The 12 crystals of three elements in this table are compared by bulk modulus, transverse speed of sound and estimated Vickers hardness. The calculations used PET-OMAD-S and were run in UPET.

```json
[
  {"crystal": "SiSn8C", "structure": "Imm2", "bulk modulus (GPa)": 53, "transverse speed of sound (km/s)": 1.70, "estimated Vickers hardness (GPa)": 3},
  {"crystal": "In5Sb2As3", "structure": "I-4m2", "bulk modulus (GPa)": 47, "transverse speed of sound (km/s)": 1.95, "estimated Vickers hardness (GPa)": 3},
  {"crystal": "AlIn4Sb5", "structure": "R3m", "bulk modulus (GPa)": 42, "transverse speed of sound (km/s)": 1.99, "estimated Vickers hardness (GPa)": 3},
  {"crystal": "SiGeSn2", "structure": "C2/m", "bulk modulus (GPa)": 53, "transverse speed of sound (km/s)": 2.14, "estimated Vickers hardness (GPa)": 4},
  {"crystal": "In4SbN3", "structure": "P-43m", "bulk modulus (GPa)": 93, "transverse speed of sound (km/s)": 2.16, "estimated Vickers hardness (GPa)": 5},
  {"crystal": "In3As2P", "structure": "I-4m2", "bulk modulus (GPa)": 56, "transverse speed of sound (km/s)": 2.24, "estimated Vickers hardness (GPa)": 4},
  {"crystal": "Si2Ge3Sn", "structure": "P3m1", "bulk modulus (GPa)": 64, "transverse speed of sound (km/s)": 2.64, "estimated Vickers hardness (GPa)": 5},
  {"crystal": "AlIn3P4", "structure": "P-4m2", "bulk modulus (GPa)": 70, "transverse speed of sound (km/s)": 2.78, "estimated Vickers hardness (GPa)": 5},
  {"crystal": "Al8As7P", "structure": "Pm", "bulk modulus (GPa)": 69, "transverse speed of sound (km/s)": 3.23, "estimated Vickers hardness (GPa)": 6},
  {"crystal": "GaInN2", "structure": "I-42d", "bulk modulus (GPa)": 153, "transverse speed of sound (km/s)": 3.30, "estimated Vickers hardness (GPa)": 11},
  {"crystal": "Al3As2P", "structure": "Cm", "bulk modulus (GPa)": 72, "transverse speed of sound (km/s)": 3.38, "estimated Vickers hardness (GPa)": 6},
  {"crystal": "Al5As3P2", "structure": "Cm", "bulk modulus (GPa)": 74, "transverse speed of sound (km/s)": 3.44, "estimated Vickers hardness (GPa)": 6}
]
```

With some exceptions, the crystals with higher estimated Vickers hardnesses are also those with higher bulk moduli. Al8As7P and In4SbN3 run against this tendency. Although the estimated Vickers hardness of Al8As7P is higher, 6 GPa as against 5 GPa, its bulk modulus (69 GPa) is lower than that of In4SbN3 (93 GPa). Of the crystals listed, GaInN2 has the highest bulk modulus, 153 GPa, and AlIn4Sb5 has the lowest, 42 GPa.